# Calculated band gaps of crystals of space group Cm that contain oxygen

The band gaps were calculated for 15 crystals of space group Cm that contain oxygen. The method is rev-vdW-DF2. The program is Quantum ESPRESSO 7.5. The mean atomic mass is not a calculated result. It follows from the formula.

| crystal | mean atomic mass (u) | band gap (eV) |
|---|---|---|
| GeTe3O | 94 | 0.000 |
| HfAg2SnO4 | 72 | 0.000 |
| Cu3GeO4 | 41 | 0.000 |
| SiTe3O | 85 | 0.000 |
| CdPtGe2O4 | 65 | 0.000 |
| Cu7GeO8 | 40 | 0.000 |
| CuSnO2 | 54 | 0.000 |
| Zn5Ge3O8 | 42 | 0.408 |
| Tl6SbPO6 | 105 | 0.520 |
| Na2HfSnO4 | 51 | 0.570 |
| CdGe2SnO4 | 55 | 1.036 |
| ZnGeSn2O4 | 55 | 1.180 |
| MgGe2SnO4 | 44 | 1.273 |
| Sn3PbO4 | 78 | 1.371 |
| ZnGeO2 | 43 | 2.180 |

Mean band gap of the 3 crystals that contain zinc: 1.256 eV. Mean band gap of the others: 0.397 eV. Knowing the mean atomic mass does not help to predict the band gap in this set.